Listed are 9 films that contain zinc with their minimum direct gap, ionisation energy and electron affinity, all calculated with PBE as implemented in CP2K. The geometries were relaxed with PBEsol prior to these calculations.

\begin{tabular}{lrrrrr}
\hline
crystal & crystal structure & film & minimum direct gap (eV) & ionisation energy (eV) & electron affinity (eV) \\
\hline
ZnCdO2(11-20) & R3m & 8.4 Å & 0.8 & 5.665 & 4.9 \\
ZnSn2O5(001) & Cmcm & 10.3 Å & 0.8 & 6.601 & 5.8 \\
K2ZnCdBi2(11-20) & P-6m2 & 4.8 Å & 1.0 & 3.516 & 2.5 \\
Mg3Zn2HgO6(100) & C2 & 14.7 Å & 1.3 & 5.944 & 4.7 \\
ZnSb(010) & Pbca & 3.8 Å & 1.3 & 4.591 & 3.6 \\
ZnSiN2(100) & Pna2\_1 & 13.1 Å & 2.2 & 5.634 & 3.4 \\
Zn5Te3Se2(11-20) & R3m & 4.2 Å & 2.4 & 5.441 & 3.0 \\
Zn5Se2S3(11-20) & R3m & 5.8 Å & 2.5 & 5.836 & 3.3 \\
Mg5ZnO6(100) & C2/m & 12.7 Å & 3.5 & 5.258 & 1.9 \\
\hline
\end{tabular}

A larger electron affinity generally goes with a higher ionisation energy across these crystals. Compare ZnSb(010) with Zn5Te3Se2(11-20): the electron affinity is 3.6 eV against 3.0 eV, while the ionisation energy is 4.591 eV against 5.441 eV, so the ionisation energy of ZnSb(010) is lower despite its larger electron affinity. For the 4 crystals that contain oxygen, the mean ionisation energy comes to 5.867 eV, while the other crystals give 5.004 eV. ZnSn2O5(001) has the highest ionisation energy in the table (6.601 eV), and K2ZnCdBi2(11-20) has the lowest ionisation energy (3.516 eV).